### Calculated change in volume per atom and maximum gap near the Fermi level of point defects in crystals that contain zirconium

Here we list 8 point defects in crystals that contain zirconium together with their change in volume per atom and maximum gap near the Fermi level. The values are results of PBEsol calculations that we run in the unnamed plane-wave code.

| crystal | crystal structure | defect | change in volume (%) | max. gap near the Fermi level (eV) |
|---|---|---|---|---|
| ZrHfGe2O8 | I-4 | Si-doped, cell of 24 atoms | -1.45 | 4.1 |
| ZrHf3O8 | P-4m2 | 8.33% Si | -1.10 | 4.2 |
| Zr3HfO8 | I-42m | Nb-doped, cell of 48 atoms | -0.36 | 3.5 |
| Zr3Ni3Sb4 | I-43d | Cu-doped, cell of 40 atoms | 0.40 | 0.4 |
| ZrO2 | P2_1/c | 12.5% Lu | 1.59 | 3.8 |
| SrZrO3 | Pnma | S-doped, cell of 40 atoms | 2.61 | 3.2 |
| ZrP2S6 | P4_2/m | Sn-doped, cell of 36 atoms | 3.54 | 1.5 |
| Ba2ZrSnO6 | P4/mmm | Cl-doped, cell of 40 atoms | 4.42 | 2.6 |

- Of all crystals in the table, Cl-doped Ba2ZrSnO6 has the largest change in volume per atom (4.42 %) and Si-doped ZrHfGe2O8 the smallest (-1.45 %).
- As a rule, where the maximum gap near the Fermi level is larger, the change in volume per atom is smaller.
- The tendency does not hold for S-doped SrZrO3 and Cu-doped Zr3Ni3Sb4. With 3.2 eV against 0.4 eV, S-doped SrZrO3 has the larger maximum gap near the Fermi level, yet its change in volume per atom (2.61 %) is larger than that of Cu-doped Zr3Ni3Sb4 (0.40 %).
- For the 3 crystals that contain hafnium, the mean change in volume per atom is -0.97 %. For all others it is 2.51 %.